In this example, 10 crystals that contain silicon are compared. Their minimum direct gaps were calculated with r2SCAN, using VASP 6.6.1. The crystal structures used here had been relaxed beforehand with a different method, PBE. It should be kept in mind that the mean atomic mass follows from the formula and is not a result of the calculations.

```
crystal,structure,minimum direct gap (eV),mean atomic mass (u)
Si2Ge3Sn,Imm2,0.7,65
ZrHf2SiO8,P2,4.2,50
SiGe2PbO8,P3,2.2,42
Si7Ge3,Cm,1.1,41
Mg4HfSi2SnN8,P1,3.2,35
Si5PbN8,R-3m,1.4,33
SiGe3O8,C2/m,2.5,31
Si3Ge3N8,R3,3.4,30
Si3GeO8,P2/m,4.3,24
TiSi2O6,C222,4.6,22
```

- For TiSi2O6, the minimum direct gap is largest in the table, at 4.6 eV. For Si2Ge3Sn, it is smallest, at 0.7 eV.
- In general, the minimum direct gap tends to be smaller where the mean atomic mass is higher. This is a tendency, not a strict rule.
- Not all crystals follow the trend, as ZrHf2SiO8 and Si5PbN8 show. The mean atomic mass is higher for ZrHf2SiO8 (50 u versus 33 u), but the minimum direct gap of ZrHf2SiO8, 4.2 eV, is larger than that of Si5PbN8, 1.4 eV.
- A mean minimum direct gap of 3.6 eV is found for the 5 crystals that contain oxygen, and one of 2.0 eV for all the others.